Each row is one of 8 films with (110) faces. The columns hold electron affinity, band gap and ionisation energy. The values come from PBE calculations run in VASP.

```
crystal,crystal structure,film,electron affinity (eV),band gap (eV),ionisation energy (eV)
CsCl(110),rock salt,17.5 Å,1.3,4.18,5.5
Mg3ZnO4(110),P4/mmm,8.5 Å,2.5,2.34,4.9
GeSe2(110),I-42d,12.8 Å,4.7,1.45,6.1
PbSnS2(110),Pmc2_1,11.9 Å,3.6,0.84,4.4
CdSiAs2(110),I-42d,8.5 Å,4.3,0.83,5.1
InP(110),zinc blende,6.3 Å,4.5,0.73,5.2
GeSn(110),zinc blende,"8.6 Å, H-capped",4.0,0.53,4.6
VCrO4(110),Cmcm,4.6 Å,6.2,0.51,6.7
```

A larger band gap tends to go with a smaller electron affinity. GeSe2(110) and GeSn(110) run against this tendency. The band gap of GeSe2(110) is larger, at 1.45 eV against 0.53 eV. Yet its electron affinity is larger, at 4.7 eV against 4.0 eV. The band gap ranges from 0.51 eV for VCrO4(110) to 4.18 eV for CsCl(110).